Computed band gap and mean nearest-neighbour distance for a set of crystals that contain cobalt

For 6 crystals that contain cobalt, the band gap and mean nearest-neighbour distance given below were obtained from PBE+U calculations performed with VASP 6.6.1. Unlike the other columns, the mean atomic mass is determined by the formula alone and is not a result of the calculations.

<table>
<tr><th>crystal</th><th>structure</th><th>band gap (eV)</th><th>mean nearest-neighbour distance (Å)</th><th>mean atomic mass (u)</th></tr>
<tr><td>V2MnCoSb2</td><td>R3m</td><td>0.5</td><td>2.478</td><td>77</td></tr>
<tr><td>V2MnCoBi2</td><td>R3m</td><td>0.5</td><td>2.538</td><td>106</td></tr>
<tr><td>V2MnCoAs2</td><td>R3m</td><td>0.6</td><td>2.368</td><td>61</td></tr>
<tr><td>V2MnCoP2</td><td>R3m</td><td>0.6</td><td>2.302</td><td>46</td></tr>
<tr><td>CoAgO2</td><td>P6_3/mmc</td><td>1.3</td><td>1.976</td><td>50</td></tr>
<tr><td>CoF2</td><td>rutile</td><td>3.4</td><td>2.042</td><td>32</td></tr>
</table>

For most of the crystals, a larger band gap goes together with a smaller mean nearest-neighbour distance. An exception is CoF2: its band gap (3.4 eV) is larger than that of CoAgO2 (1.3 eV), yet its mean nearest-neighbour distance (2.042 Å) is larger than that of CoAgO2 (1.976 Å).